The table lists the elastic constant C44 and elastic constant C11 of 9 crystals that contain tellurium, calculated with Stillinger-Weber in LAMMPS 22 Jul 2025.

```
crystal            C44 (GPa)  C11 (GPa)
Cd3TeS2 (I-4m2)         36.0         90
Zn6TeSeS4 (P3m1)        27.9        167
Cd4TeSe3 (P3m1)         25.3         85
Zn4TeSe3 (P3m1)         24.7        140
Cd4HgTe3Se2 (R3m)       19.8         78
Hg4TeSe3 (P3m1)         15.7         70
Hg6Te3SeS2 (P31m)       15.6         69
Hg2TeSe (R3m)           14.6         70
ZnHg7Te5Se3 (R3m)       14.4         72
```

No crystal in the table exceeds Cd3TeS2 in elastic constant C44 (36.0 GPa), and none falls below ZnHg7Te5Se3 (14.4 GPa). The table shows a broad positive relation between elastic constant C11 and elastic constant C44: a higher elastic constant C11 usually accompanies a higher elastic constant C44.

Counter to this, ZnHg7Te5Se3 combines a higher elastic constant C11 than Hg6Te3SeS2 (72 GPa against 69 GPa) with a lower elastic constant C44 (14.4 GPa against 15.6 GPa). Crystals that contain mercury (5 in the table) average 16.0 GPa in elastic constant C44, against 28.5 GPa for the others.